This table holds 12 single layers. For each one it gives the minimum direct gap, ionisation energy and electron affinity, as calculated with rSCAN in VASP 6.6.1.

| crystal | minimum direct gap (eV) | ionisation energy (eV) | electron affinity (eV) |
|---|---|---|---|
| Cd2AsI | 0.56 | 4.395 | 3.83 |
| CdBiSbTe4 | 1.04 | 5.286 | 4.47 |
| WSe2 | 1.64 | 5.366 | 3.72 |
| BiSb3Te3Se3 | 1.07 | 5.395 | 4.68 |
| CuBr | 2.01 | 5.474 | 3.46 |
| GaTe | 2.18 | 5.545 | 3.78 |
| ZrTe2 | 1.04 | 5.990 | 5.24 |
| GaSe | 2.48 | 6.080 | 3.70 |
| MoS2 | 1.78 | 6.163 | 4.45 |
| SnI2 | 2.69 | 6.195 | 3.89 |
| GaS | 3.12 | 6.490 | 3.70 |
| ZnCl2 | 5.37 | 8.244 | 2.89 |

Crystals with a larger minimum direct gap mostly have a smaller electron affinity. There are exceptions. Among the departures from this tendency is BiSb3Te3Se3. Its minimum direct gap of 1.07 eV exceeds the 0.56 eV of Cd2AsI, whereas its electron affinity (4.68 eV) is larger than the 3.83 eV found for Cd2AsI. Of the crystals here, 4 contain tellurium. For them the mean electron affinity is 4.54 eV, against 3.71 eV for the others.